Below are elastic constant C13 and maximum zone-centre phonon frequency without LO shift of 14 crystals of three elements. All values come from MACE-MPA-0+D3(BJ) calculations run in MACE 0.3.16.

| crystal | structure | C13 (GPa) | max. phonon at Γ, no LO shift (cm⁻¹) |
|---|---|---|---|
| Y2Te2S | R-3m | 7.4 | 233 |
| GePTe3 | R-3 | 15.4 | 262 |
| Ga2TeSe | R3m | 15.6 | 264 |
| As4Te3S3 | R3m | 22.8 | 279 |
| In2SbP | P-4m2 | 45.8 | 288 |
| MgHgS2 | P3m1 | 40.2 | 322 |
| TlSbO2 | P4mm | 9.1 | 426 |
| TaAgN2 | R-3m | 93.0 | 646 |
| AlInO3 | R-3 | 118.3 | 672 |
| YAlN2 | P3m1 | 106.4 | 677 |
| Al3InO6 | R3 | 113.1 | 713 |
| Al2PN | P3m1 | 92.0 | 722 |
| HfGeO4 | P-42_1m | 137.4 | 801 |
| MgGeN2 | P3m1 | 74.5 | 805 |

As a rule, though not without exceptions, a crystal with a higher maximum zone-centre phonon frequency without LO shift also has a higher elastic constant C13. Not every pair follows this. For MgGeN2 the maximum zone-centre phonon frequency without LO shift is 805 cm⁻¹, for AlInO3 it is 672 cm⁻¹, yet the elastic constant C13 of MgGeN2, at 74.5 GPa, is lower than the 118.3 GPa of AlInO3. HfGeO4 and MgGeN2 have nearly the same maximum zone-centre phonon frequency without LO shift (801 cm⁻¹ and 805 cm⁻¹), but their elastic constant C13 differs clearly: 137.4 GPa against 74.5 GPa.